# Calculated volume per atom, density of states near the Fermi level and Fermi velocity of crystals that contain gold

Calculations with LDA, run in SIESTA 5.4.2, supplied the volume per atom, density of states near the Fermi level and Fermi velocity of the 10 crystals that contain gold collected in the table below. The mean atomic mass shown alongside follows from the formula alone and is not a calculated result.

| crystal | structure | volume per atom (Å³) | DOS within 0.2 eV of the Fermi level (states/eV per atom) | mean Fermi velocity (×10⁵ m/s) | mean atomic mass (u) |
|---|---|---|---|---|---|
| AuSbTe2 | R3m | 26.239 | 0.56 | 8.8 | 143.5 |
| AgAu2Sn | P-6m2 | 20.782 | 0.46 | 8.2 | 155.1 |
| AuSn | CsCl type | 20.612 | 0.40 | 12.8 | 157.8 |
| Hf2Au | I4/mmm | 19.117 | 0.35 | 5.2 | 184.7 |
| ScAu2 | I4/mmm | 17.121 | 0.33 | 5.9 | 146.3 |
| LiAu3 | Cu3Au type | 15.444 | 0.30 | 7.7 | 149.5 |
| InAgAu | R3m | 18.148 | 0.30 | 10.4 | 139.9 |
| Li2InAu | F-43m | 16.154 | 0.29 | 10.9 | 81.4 |
| CdAu | CsCl type | 17.794 | 0.24 | 15.7 | 154.7 |
| InAuPd2 | P4/mmm | 15.898 | 0.18 | 6.4 | 131.2 |

- The highest density of states near the Fermi level in the table belongs to AuSbTe2, at 0.56 states/eV per atom, while InAuPd2 sits at the other end with 0.18 states/eV per atom.
- Broadly speaking, a higher density of states near the Fermi level goes hand in hand with a larger volume per atom in this table.
- The trend does not always hold. LiAu3 has a higher density of states near the Fermi level than CdAu (0.30 states/eV per atom against 0.24 states/eV per atom), yet its volume per atom is smaller: 15.444 Å³ compared with 17.794 Å³.
- A mean density of states near the Fermi level of 0.26 states/eV per atom for the 3 crystals that contain indium stands against 0.38 states/eV per atom for all the others.